# Calculated minimum direct gap and effective hole mass of crystals that contain nitrogen

For 7 crystals that contain nitrogen, the table lists the minimum direct gap and effective hole mass as computed with LDA. I ran all calculations in SIESTA. The structures used here had been relaxed beforehand with PBE, a different method.

| crystal | minimum direct gap (eV) | hole mass (mₑ) |
|---|---|---|
| AlIn2BN4 (Pm) | 0.9 | 0.426 |
| Sc3In2N5 (C2/m) | 1.3 | 0.460 |
| ScAlInN3 (Imm2) | 1.8 | 0.484 |
| Sc3In2N5 (I4/mmm) | 0.5 | 0.541 |
| Y2Sc2GaN5 (R3m) | 1.1 | 0.592 |
| YAlGaN3 (P3m1) | 2.0 | 1.032 |
| Y2GaN3 (P3m1) | 0.9 | 2.261 |

Sorting the crystals by effective hole mass reveals no clear pattern in the minimum direct gap. Whether all of these crystals can actually be made is not addressed by the calculations, and some of them exist only on paper.